### Crystals that contain germanium: density, mean nearest-neighbour distance and band gap from calculations

Let's start with the table. It holds the density, mean nearest-neighbour distance and band gap of 7 crystals that contain germanium, all computed with r2SCAN+rVV10 in the unnamed plane-wave code.

```
crystal             density (g/cm³)  mean nearest-neighbour distance (Å)  band gap (eV)
TiGe2O6 (C222)                3.052                                1.739           4.75
Si4Ge (R3m)                   2.998                                2.359           0.68
Ge2SnSe3S3 (P31m)             4.878                                2.497           0.60
GePbSe2 (P4mm)                6.936                                2.762           0.18
Ni2PdRuSi2Ge2 (Pm)            8.081                                2.347           0.00
Ni2SiGe (P2_1)                7.642                                2.354           0.00
NiRuGe2 (P2_1)                9.539                                2.413           0.00
```

- Of all the crystals here, NiRuGe2 has the highest density, at 9.539 g/cm³, and Si4Ge has the lowest, at 2.998 g/cm³.
- If you sort by band gap, the density tends to drop as you go along. It is a tendency, not a strict rule.
- Not every pair fits. For TiGe2O6 the band gap is 4.75 eV and for Si4Ge it is 0.68 eV, so TiGe2O6 is ahead there. Its density, however, is higher: 3.052 g/cm³ for TiGe2O6, 2.998 g/cm³ for Si4Ge.
- The 3 crystals that contain nickel have a mean density of 8.421 g/cm³. For the rest, the mean is 4.466 g/cm³.